Here are the density and volume per atom of 21 crystals that contain magnesium, as obtained from SevenNet-0 calculations with SevenNet. The mean atomic mass is not a calculated result. It follows directly from the chemical formula.

```
crystal	mean atomic mass (u)	density (g/cm³)	volume per atom (Å³)
Mg3CuO4 (P2/m)	25.1	4.326	9.62
Mg3Cd2O5 (R-3m)	37.8	5.575	11.25
PrMg2Al2 (P4/nmm)	48.7	3.436	23.53
NaMgAs (P4/nmm)	40.7	2.889	23.42
MgCd7O8 (P3m1)	58.7	5.931	16.44
Mg4CuAs3 (P-6m2)	48.2	3.781	21.16
MgSiSe3 (R-3)	57.9	4.411	21.78
Ca3MgO4 (P4/mmm)	26.1	3.285	13.18
MgZrHf2 (Pmm2)	118.1	8.768	22.37
MgZnSn2As4 (Aem2)	78.3	4.706	27.65
MgZnGaAgS4 (I-4)	49.4	3.749	21.90
Mg3Al2N4 (C2/c)	20.3	3.047	11.07
BaMg2 (P6_3/mmc)	62.0	3.062	33.61
MgPdO2 (R-3m)	40.7	6.196	10.90
MgPb2F6 (P-3m1)	61.4	6.559	15.55
SrMgO4 (P2_1/c)	29.3	3.936	12.37
MgGeP2 (P-4m2)	39.7	2.928	22.53
Sr3MgO4 (Pm-3m)	43.9	4.538	16.06
Mg3AsP (Cmme)	35.8	2.574	23.07
Mg5SnO6 (C2/m)	28.0	4.282	10.87
MgCdSe2 (P3m1)	73.7	4.295	28.48
```

Mg3CuO4 sits at the low end with a volume per atom of 9.62 Å³, and BaMg2 at the high end with 33.61 Å³. There is a tendency for the volume per atom to be larger where the mean atomic mass is higher. The trend breaks for MgPb2F6 and Mg3AsP. Although MgPb2F6 has the higher mean atomic mass of the two (61.4 u and 35.8 u), its volume per atom is smaller, at 15.55 Å³ against 23.07 Å³. A close match in mean atomic mass does not mean a close volume per atom. BaMg2 and MgPb2F6 have 62.0 u and 61.4 u, but 33.61 Å³ and 15.55 Å³.